Calculations with MACE-MPA-0 in MACE 0.3.16 gave the change in volume per atom and distance to the site's neighbours for 9 point defects in crystals that contain carbon, which are tabulated below.

<table>
<tr><th>crystal</th><th>crystal structure</th><th>defect</th><th>change in volume (%)</th><th>mean distance to neighbours (Å)</th></tr>
<tr><td>Zr3CN</td><td>R3c</td><td>Se-doped, cell of 30 atoms</td><td>3.7</td><td>2.549</td></tr>
<tr><td>TaMoC2</td><td>Imm2</td><td>12.5% W</td><td>-0.9</td><td>2.204</td></tr>
<tr><td>SiGe2C</td><td>P3m1</td><td>Ga-doped, cell of 36 atoms</td><td>-0.6</td><td>1.915</td></tr>
<tr><td>TiTaNbC3</td><td>P3m1</td><td>V-doped, cell of 24 atoms</td><td>-1.6</td><td>2.170</td></tr>
<tr><td>TiTaCN</td><td>R3m</td><td>S-doped, cell of 28 atoms</td><td>3.5</td><td>2.393</td></tr>
<tr><td>Nb2CO</td><td>P-62m</td><td>16.7% Hf</td><td>2.8</td><td>2.227</td></tr>
<tr><td>Si7Ge6C</td><td>Cm</td><td>14.3% Ga</td><td>0.8</td><td>2.444</td></tr>
<tr><td>CsY2AsC</td><td>P4mm</td><td>12.5% Ca, +1% biaxial strain in the (001) plane</td><td>0.1</td><td>2.600</td></tr>
<tr><td>V2PC</td><td>P6_3/mmc</td><td>25% Cr</td><td>-1.5</td><td>2.015</td></tr>
</table>

Of the crystals listed, Se-doped Zr3CN had the largest change in volume per atom (3.7 %) and V-doped TiTaNbC3 the smallest (-1.6 %). In general, a larger distance to the site's neighbours went together with a larger change in volume per atom, although not in every case. Against this tendency, the distance to the site's neighbours of CsY2AsC with 12.5% Ca (2.600 Å) exceeded that of S-doped TiTaCN (2.393 Å), while the change in volume per atom of CsY2AsC with 12.5% Ca, at 0.1 %, was smaller than that of S-doped TiTaCN, at 3.5 %. Despite a similar distance to the site's neighbours, 2.204 Å for TaMoC2 with 12.5% W and 2.227 Å for Nb2CO with 16.7% Hf, their change in volume per atom differed markedly, at -0.9 % and 2.8 %.